### Table of effective hole mass, lattice parameter c, density and mean nearest-neighbour distance for crystals of space group C2 that contain oxygen

The table below lists effective hole mass, lattice parameter c, density and mean nearest-neighbour distance for 7 crystals of space group C2 that contain oxygen. All values were calculated at the WC level with SIESTA 5.4.2.

```
crystal      hole mass (mₑ)   c (Å)  density (g/cm³)  mean nearest-neighbour distance (Å)
Zr2HfTiS4O4            0.32  5.0369            4.732                               2.0981
Zr2HfTiS6O2            0.68  6.9473            4.117                               2.2072
Si3Se2O4               1.28  5.8046            3.207                               1.7776
ScInGe2O7              1.34  4.9412            4.893                               1.8379
Ti3Se2O4               1.52  6.6917            2.763                               1.9315
SnC2O6                 2.28  5.0286            4.473                               1.4604
ScInSi2O7              2.30  4.7058            4.193                               1.7271
```

The largest effective hole mass in the table belongs to ScInSi2O7 (2.30 mₑ), the smallest to Zr2HfTiS4O4 (0.32 mₑ). A larger effective hole mass mostly goes with a smaller mean nearest-neighbour distance in this set. Ti3Se2O4 and Si3Se2O4 do not follow this tendency. Ti3Se2O4 has the larger effective hole mass (1.52 mₑ against 1.28 mₑ), but its mean nearest-neighbour distance (1.9315 Å) is larger than that of Si3Se2O4 (1.7776 Å). The 3 crystals that contain titanium have a mean effective hole mass of 0.84 mₑ. For the others the mean is 1.80 mₑ.

The results say nothing about whether every crystal listed can be produced. Some of them exist only on paper.